The table below lists the distance to the site's neighbours, change in volume per atom and density of states near the Fermi level of 7 ruthenium-doped crystals, as calculated with r2SCAN in VASP 6.6.1.

```
crystal  crystal structure                      defect  mean distance to neighbours (Å)  change in volume (%)  DOS within 0.4 eV of the Fermi level (states/eV per atom)
Au                     fcc  Ru-doped, cell of 27 atoms                           2.8797                 -0.76                                                       0.42
AuSn             NiAs type  Ru-doped, cell of 32 atoms                           2.7462                 -1.67                                                       0.35
CoPt                P4/mmm  Ru-doped, cell of 32 atoms                           2.6857                  0.95                                                       0.84
FeW3                 Fm-3m  Ru-doped, cell of 32 atoms                           2.6835                 -0.64                                                       0.70
LiGa2Ni            Heusler  Ru-doped, cell of 32 atoms                           2.5808                  1.40                                                       0.30
CoNiSi4               Pmmn  Ru-doped, cell of 24 atoms                           2.4002                  2.60                                                       0.22
TiNbO4                Pmma  Ru-doped, cell of 24 atoms                           2.0631                 -4.27                                                       0.18
```

On the whole, distance to the site's neighbours and density of states near the Fermi level move in the same direction across the table, although individual crystals depart from this. Ru-doped Au and Ru-doped CoPt form an exception: the larger distance to the site's neighbours belongs to Ru-doped Au (2.8797 Å, compared with 2.6857 Å), whereas its density of states near the Fermi level (0.42 states/eV per atom) is lower than that of Ru-doped CoPt (0.84 states/eV per atom). Another exception concerns Ru-doped AuSn and Ru-doped FeW3. With a distance to the site's neighbours of 2.7462 Å, Ru-doped AuSn exceeds Ru-doped FeW3 (2.6835 Å) in this respect, but its density of states near the Fermi level (0.35 states/eV per atom) is lower than that of Ru-doped FeW3 (0.70 states/eV per atom). The largest distance to the site's neighbours in the table belongs to Ru-doped Au (2.8797 Å), the smallest to Ru-doped TiNbO4 (2.0631 Å).